## Table of volume per atom and density for crystals of two elements

Listed here are volume per atom and density for 9 crystals of two elements. The values were obtained from calculations with vdW-DF-cx in SIESTA 5.4.2. The mean atomic mass was obtained from the formula, not from the calculations.

```
crystal  structure  mean atomic mass (u)  volume per atom (Å³)  density (g/cm³)
As2Se3        C2/m                  77.4                23.473              5.5
MgSc     CsCl type                  34.6                22.822              2.5
MnCl2         C2/m                  41.9                21.459              3.2
NiCl2    CdI2 type                  43.2                19.062              3.8
InF      CsCl type                  66.9                17.744              6.3
IrSi          Pnma                 110.2                14.289             12.8
WO3      ReO3 type                  58.0                13.912              6.9
AlCu     NiAs type                  45.3                13.519              5.6
Ti2N        rutile                  36.6                12.196              5.0
```

At the top of the range in density stands IrSi with 12.8 g/cm³. At the bottom stands MgSc with 2.5 g/cm³. Where the density is higher, the mean atomic mass is usually higher too.

One exception is given by WO3 and As2Se3, with values of density of 6.9 g/cm³ and 5.5 g/cm³ and values of mean atomic mass of 58.0 u and 77.4 u. Here the crystal with the higher density, WO3, has the lower mean atomic mass. Although its atoms are heavier on average than those of WO3, As2Se3 is the less dense crystal. Each atom takes up more room (23.473 Å³ against 13.912 Å³), and density is the mean atomic mass divided by the volume per atom. A similar density, 5.5 g/cm³ for As2Se3 and 5.6 g/cm³ for AlCu, is accompanied by a clearly different mean atomic mass: 77.4 u and 45.3 u respectively.